For 11 indium-doped crystals that contain arsenic I computed the change in volume per atom, gap between filled and empty levels and substitution energy with PBEsol in GPAW. The table gives the results.

```
crystal,crystal structure,defect,change in volume (%),gap between filled and empty levels (eV),substitution energy (eV)
Ga8SbAs7,R3m,"In-doped, cell of 48 atoms",0.9,0.00,0.26
Ga3Sb2As,Imm2,"In-doped, cell of 30 atoms",1.3,0.00,0.13
Al5B2As5P2,R3m,"In-doped, cell of 42 atoms",1.0,0.10,0.85
AlGa5As6,P3m1,"In-doped, cell of 48 atoms",0.9,0.44,0.36
Ga3AlAs4,Pmm2,"In-doped, cell of 32 atoms",1.3,0.64,0.31
GaAlAs2,R3m,"In-doped, cell of 28 atoms",1.4,0.68,0.52
Al4GaSb2As3,Imm2,"In-doped, cell of 30 atoms",1.2,0.73,0.33
AlGa2As3,Imm2,"In-doped, cell of 30 atoms",1.3,0.80,0.28
Al5GaAs6,P3m1,"In-doped, cell of 48 atoms",0.8,1.13,0.32
GaAl3As4,P-43m,"In-doped, cell of 32 atoms",1.2,1.15,0.24
Al2AsP,P3m1,"In-doped, cell of 36 atoms",1.1,1.54,0.70
```

Split by whether they contain antimony, the crystals give mean gaps between filled and empty levels of 0.24 eV (the 3 that do) and 0.81 eV (the rest). Knowing the substitution energy of a crystal here says little about its gap between filled and empty levels.